## Computed mean nearest-neighbour distance, formation energy and density for crystals of four elements

We calculate the mean nearest-neighbour distance, formation energy and density of 9 crystals of four elements with PET-OMat-S, using UPET, and collect the values in the table below.

```
crystal                  mean nearest-neighbour distance (Å)  formation energy (eV/atom)  density (g/cm³)
AlGa3As2P2 (I2_12_12_1)                                2.419                      -0.411            4.180
Y2Sc5GaN8 (C222)                                       2.264                      -1.596            4.955
GaIn2As2P (Cm)                                         2.494                      -0.265            5.012
Zr4Cr2C3N3 (P4mm)                                      2.136                      -0.898            6.502
LaNiBN (P4/nmm)                                        1.902                      -0.980            7.074
Ba3Mg2Hf3Sb10 (Amm2)                                   3.013                      -0.379            7.253
ZrHfCr4N6 (P3m1)                                       2.119                      -0.866            7.864
CuRhSbAs (P3m1)                                        2.590                      -0.182            8.271
HfTiVN3 (C2/c)                                         2.104                      -1.524            8.664
```

The density ranges from 4.180 g/cm³ for AlGa3As2P2 to 8.664 g/cm³ for HfTiVN3. In this table, the mean nearest-neighbour distance and the density show no clear relation.